Using MACE-MPA-0 in MACE 0.3.16, we obtained the density, Debye temperature and elastic constant C33 of 12 crystals of space group P-3m1 that contain oxygen. The table shows them.

```
crystal	density (g/cm³)	elastic Debye temperature (K)	C33 (GPa)
HfTi2Pb3O9	8.66	415	214.85
NaLiFe4O6	4.53	481	188.42
GdLuO3	9.33	294	195.88
ScNiAu2O4	8.83	317	317.83
W2TeO9	6.23	583	273.82
Ti4In2CO	6.25	433	254.00
Ba3Zr2HfO9	6.66	488	259.68
Ba3ZrSn2O9	6.57	476	244.75
MgHfAl2O6	5.49	510	186.70
Sc2GaInO6	4.89	423	231.90
ScAl2InO6	4.70	671	299.54
LaTiAl2O6	4.79	502	241.99
```

The elastic constant C33 ranges from 186.70 GPa for MgHfAl2O6 to 317.83 GPa for ScNiAu2O4. Debye temperature and elastic constant C33 vary without a clear pattern across the table.